**Calculated elastic constant C13, elastic constant C12, elastic constant C33 and minimum optical phonon frequency for crystals of space group P-6m2**

The table lists 16 crystals of space group P-6m2. For each one it gives the elastic constant C13, elastic constant C12, elastic constant C33 and minimum optical phonon frequency. All values were calculated with MACE-MPA-0 in MACE.

```
crystal      C13 (GPa)  C12 (GPa)  C33 (GPa)  min. optical phonon at Γ (cm⁻¹)
Na6CS            10.69      28.64         26                            54.32
In2AuSn          37.32      40.17         63                            10.81
Cd2AsI           22.05      55.48         70                            21.20
Ga2Cu3Ag3        79.86      78.10        152                            42.30
Al5Ni4Cu         95.13      85.16        296                            61.17
In2Ni3Pd         49.66      85.84        178                            11.22
Ti4AlInO2       130.56      97.04        270                            73.24
TiWSi2          147.27     112.35        252                            92.21
HfCo6Si3Ge3     118.44     121.75        442                           −93.02
TaV2MoP4        147.38     126.51        392                            57.83
HfVNi6          122.93     140.12        326                           106.54
Mn6CoMo          71.42     145.37        292                            56.78
Zr2HfNbN4       173.63     162.02        535                           103.15
Pt4GePb         125.67     206.67        187                           −60.93
Pd8SiGe3        109.88     219.06        140                           −59.26
PdIrRu2Si2      210.65     401.34        418                          −128.42
```

Crystals with a higher elastic constant C13 tend to have a higher elastic constant C33 as well. The trend is not strict. For TiWSi2 the elastic constant C13 is 147.27 GPa, for HfCo6Si3Ge3 it is 118.44 GPa. So TiWSi2 has the higher elastic constant C13. But the elastic constant C33 of TiWSi2 (252 GPa) is lower than that of HfCo6Si3Ge3 (442 GPa). Negative entries in the phonon table are imaginary frequencies. If one appears, the structure is not stable as given.